**Computed defect formation energy and gap between filled and empty levels for point defects in crystals that contain selenium**

We ran PBE+D3(BJ) in VASP on 12 point defects in crystals that contain selenium. What came out is the defect formation energy and gap between filled and empty levels you see in the table.

```
crystal      crystal structure                                                defect  defect formation energy (eV)  gap between filled and empty levels (eV)
HfSe2                CdI2 type                          Se vacancy, cell of 26 atoms                           1.5                                       0.0
Sb4Te3Se3                 C2/m  Sb vacancy (next to 4 Se and 2 Te), cell of 29 atoms                           1.6                                       0.0
ZrHf3Te3Se5                 Pm     Zr-on-Hf antisite (site 3 of 3), cell of 24 atoms                          -0.1                                       0.0
Mo4Se7S                     Pm                     Mo interstitial, cell of 25 atoms                           2.6                                       0.0
Se                      P3_121                      H interstitial, cell of 28 atoms                           0.8                                       0.0
Sb2TeSe2                  R-3m                   Se-on-Te antisite, cell of 35 atoms                          -0.3                                       0.1
GeSnSe3S                  P3m1                   Sn-on-Ge antisite, cell of 24 atoms                          -0.6                                       0.2
Mo4SeS7                     Cm             S vacancy (site 4 of 7), cell of 23 atoms                           3.4                                       0.2
GaIn3Se4                  P3m1            Se vacancy (site 1 of 4), cell of 31 atoms                           2.2                                       0.4
WSeS                        Pm             S vacancy (site 4 of 4), cell of 23 atoms                           3.7                                       0.5
Al2TeSe                    R3m                          Te vacancy, cell of 27 atoms                           1.9                                       0.8
Ga4SeS3                   P3m1                    S-on-Se antisite, cell of 32 atoms                          -0.4                                       1.3
```

The defect formation energy runs from -0.6 eV for the Sn-on-Ge antisite in GeSnSe3S up to 3.7 eV for the S vacancy in WSeS. What about the gap between filled and empty levels and the defect formation energy? In this table I don't see a clear link between them. We treat neutral defects only. Atoms are exchanged with the pure elements when we compute the energies.